**Change in volume per atom, density of states near the Fermi level and distance to the site's neighbours for aluminium-doped crystals that contain tin**

Listed here are 10 aluminium-doped crystals that contain tin with their change in volume per atom, density of states near the Fermi level and distance to the site's neighbours. All values were calculated with PBE in VASP.

\begin{tabular}{lrrrrr}
\hline
crystal & crystal structure & defect & change in volume (\%) & DOS within 0.4 eV of the Fermi level (states/eV per atom) & mean distance to neighbours (Å) \\
\hline
Au5Sn & R32 & Al-doped, cell of 24 atoms & -1.723 & 0.304 & 2.8992 \\
Ti6Sn2B & P-62m & Al-doped, cell of 27 atoms & -1.250 & 0.884 & 2.8107 \\
Si2Ge3Sn & P3m1 & Al-doped, cell of 24 atoms & -2.317 & 0.102 & 2.4689 \\
Si2GeSnC2 & P3m1 & Al-doped, cell of 24 atoms & -0.314 & 0.141 & 2.3460 \\
SiGe3Sn2 & P3m1 & Al-doped, cell of 24 atoms & -2.017 & 0.138 & 2.5407 \\
La3Sn & Cu3Au type & Al-doped, cell of 32 atoms & -0.422 & 1.210 & 3.5439 \\
FeSn & P6/mmm & Al-doped, cell of 36 atoms & -0.942 & 0.729 & 2.5716 \\
Mg2SnPCl3 & P4/mmm & Al-doped, cell of 28 atoms & -3.779 & 0.145 & 2.5500 \\
Cu3Sn & P6\_3/mmc & Al-doped, cell of 24 atoms & -2.192 & 0.279 & 2.6654 \\
Si3GeSnC3 & P3m1 & Al-doped, cell of 32 atoms & 0.082 & 0.135 & 1.9136 \\
\hline
\end{tabular}

The density of states near the Fermi level ranges from 0.102 states/eV per atom for Al-doped Si2Ge3Sn to 1.210 states/eV per atom for Al-doped La3Sn. On the whole, the density of states near the Fermi level follows the distance to the site's neighbours, with a larger distance to the site's neighbours usually accompanied by a higher density of states near the Fermi level. Compared with Al-doped Ti6Sn2B, Al-doped Au5Sn has the larger distance to the site's neighbours (2.8992 Å against 2.8107 Å), but its density of states near the Fermi level, 0.304 states/eV per atom, is lower than the 0.884 states/eV per atom of Al-doped Ti6Sn2B. A close match in distance to the site's neighbours does not mean a close match in density of states near the Fermi level: Al-doped FeSn and Al-doped Mg2SnPCl3 have 2.5716 Å and 2.5500 Å, but 0.729 states/eV per atom and 0.145 states/eV per atom. Averaged over the 4 crystals that contain germanium, the density of states near the Fermi level is 0.129 states/eV per atom, compared with 0.592 states/eV per atom for the rest.